## Point defects in crystals that contain aluminium, calculated maximum shift of a host atom and defect formation energy

The table below lists the maximum shift of a host atom and defect formation energy of 11 point defects in crystals that contain aluminium, as calculated with SevenNet-l3i5 in SevenNet.

```
crystal     crystal structure                                                defect  max. shift of a host atom (Å)  defect formation energy (eV)
AlIn6As7                I-4m2                     As interstitial, cell of 29 atoms                          0.798                         2.104
Sc6AlGaC2              P4/mmm                     Ga interstitial, cell of 31 atoms                          1.092                         1.552
AlP                  wurtzite                      F interstitial, cell of 37 atoms                          0.311                        -2.705
EuAl9Co2               P6/mmm                     Al interstitial, cell of 25 atoms                          1.145                         1.515
LuAl3O6                    R3            Al vacancy (site 1 of 3), cell of 39 atoms                          0.442                        10.117
AlCu3                  P2_1/m  Cu vacancy (next to 5 Al and 7 Cu), cell of 31 atoms                          0.113                         1.072
NaLiAl2Se4             C222_1                          Na vacancy, cell of 31 atoms                          0.421                         1.898
Al2CdS4                spinel                           S vacancy, cell of 27 atoms                          0.734                         2.881
Al3InO6                    R3                     Al interstitial, cell of 41 atoms                          0.505                         4.844
Al2AsP                    R3m                     Al interstitial, cell of 29 atoms                          0.225                         2.382
Al2O3                    C2/m                      O interstitial, cell of 31 atoms                          0.363                         7.470
```

The maximum shift of a host atom ranges from 0.113 Å for the Cu vacancy in AlCu3 to 1.145 Å for the Al interstitial in EuAl9Co2. The values of the maximum shift of a host atom and of the defect formation energy show no evident relation to each other in this table.

Only neutral defects were considered, and the pure elements were taken as the source and sink of the exchanged atoms.